Here 11 crystals of space group R3m are listed with density, formation energy and mean nearest-neighbour distance. These values were calculated in SIESTA 5.4.2 with PW91. No calculation enters the mean atomic mass. It is fixed by the composition.

```
crystal      density (g/cm³)  formation energy (eV/atom)  mean atomic mass (u)  mean nearest-neighbour distance (Å)
ZnCdTe2                  5.4                       -0.37                   108                               2.7507
MgHg4SeS4                6.4                       -0.56                   103                               2.5721
BaHfPCl                  6.2                       -1.31                    96                               2.7842
Ga7Sb4P3                 4.8                       -0.20                    76                               2.5181
BaZrPCl                  4.8                       -1.43                    74                               2.7989
BaTiPCl                  4.3                       -1.29                    63                               2.7362
InBP2                    4.1                        0.11                    47                               2.1889
ZnGeN2                   5.7                       -0.21                    42                               1.9058
Al4Ga3As2N5              4.5                       -0.90                    38                               2.0784
Mg2Zn2SnO5               4.6                       -1.80                    38                               2.0380
Be4CdS5                  3.1                       -0.94                    31                               2.1429
```

The mean atomic mass and the density tend to rise together in this table. Compare Ga7Sb4P3 with ZnGeN2. The mean atomic mass of Ga7Sb4P3 is higher: 76 u against 42 u. The density of Ga7Sb4P3 is lower: 4.8 g/cm³ against 5.7 g/cm³.

Ga7Sb4P3 has the heavier atoms of the two. It is still the less dense one. Its atoms take up more room, at 26.4 Å³ per atom against 12.1 Å³ for ZnGeN2. Density is the mean atomic mass divided by the volume per atom, so this explains the difference. The comparison of InBP2 with Mg2Zn2SnO5 gives one more exception. The mean atomic mass is 47 u for InBP2 and 38 u for Mg2Zn2SnO5, so InBP2 has the higher value. The density is 4.1 g/cm³ for InBP2 and 4.6 g/cm³ for Mg2Zn2SnO5, which makes it lower for InBP2. InBP2 has heavier atoms than Mg2Zn2SnO5. Its density is nevertheless lower. The extra room per atom accounts for this, with 18.9 Å³ for InBP2 and 13.6 Å³ for Mg2Zn2SnO5. Mass per atom divided by volume per atom gives the density. In the series BaTiPCl 4.3 g/cm³, BaZrPCl 4.8 g/cm³, BaHfPCl 6.2 g/cm³, one element moves down a group. The density grows with every step. Of the crystals in the table, MgHg4SeS4 has the highest density, at 6.4 g/cm³. The lowest density belongs to Be4CdS5, at 3.1 g/cm³.